### Crystals that contain titanium: volumes per atom

I calculated the volumes per atom of 10 crystals that contain titanium with AM05, using VASP, and collected the results in the table below. The mean atomic mass follows from the chemical formula alone, so it is not a computed result.

```
crystal        structure  volume per atom (Å³)  mean atomic mass (u)
TiO                P-62m                 10.11                  31.9
Hf4Ti2SiGeO16       Pmmm                 10.95                  48.6
Zr5TiO6              P-6                 12.16                  50.0
Sr2HfTiO6         P4/mmm                 12.89                  49.8
Sr2ZrTiO6         P4/mmm                 13.02                  41.0
TiCoGe             P-62m                 13.27                  59.8
TiSi                Cmmm                 14.00                  38.0
Ti2TaVSi4           Pmmm                 14.01                  55.0
Ti2Mo2Si5Ge3        Amm2                 14.05                  53.8
TiMo           CsCl type                 15.24                  71.9
```

The volume per atom ranges from 10.11 Å³ for TiO up to 15.24 Å³ for TiMo. On the whole, a larger volume per atom goes with a higher mean atomic mass in this table. TiSi has a larger volume per atom than Zr5TiO6 (14.00 Å³ against 12.16 Å³), yet its mean atomic mass is lower (38.0 u against 50.0 u).